Here we list ionisation energy and minimum direct gap for 10 films that contain gallium. The calculations used r2SCAN+D3(BJ)-ATM and were run in the unnamed code.

```
crystal           crystal structure    film  ionisation energy (eV)  minimum direct gap (eV)
AlGa2As3(100)                  Imm2   8.0 Å                    5.36                     1.56
GaInF6(11-20)                   R-3   5.2 Å                   10.21                     4.68
Ga2BSbAs2(11-20)               P3m1   7.8 Å                    5.07                     1.28
GaIn4P5(11-20)                  R3m   6.1 Å                    5.45                     1.08
Ga2O3(010)                     Pbcn   5.0 Å                    6.77                     1.81
GaCuS2(100)                  Pmn2_1   7.5 Å                    5.48                     1.58
Ga2InAs3(100)                  Imm2   8.2 Å                    5.17                     1.44
Ga2SbAs(11-20)                 P3m1   8.4 Å                    5.15                     1.53
GaCuO2(10-10)              P6_3/mmc  12.7 Å                    5.02                     1.48
NbGaO4(001)                    P2/c   4.9 Å                    7.33                     3.08
```

In most cases, the ionisation energy is higher where the minimum direct gap is larger. This is a tendency, not a rule. Compare Ga2SbAs(11-20) and GaIn4P5(11-20). Ga2SbAs(11-20) has the larger minimum direct gap, 1.53 eV against 1.08 eV. But its ionisation energy is lower, 5.15 eV against 5.45 eV. The ionisation energy is highest for GaInF6(11-20) and lowest for GaCuO2(10-10). The values are 10.21 eV and 5.02 eV.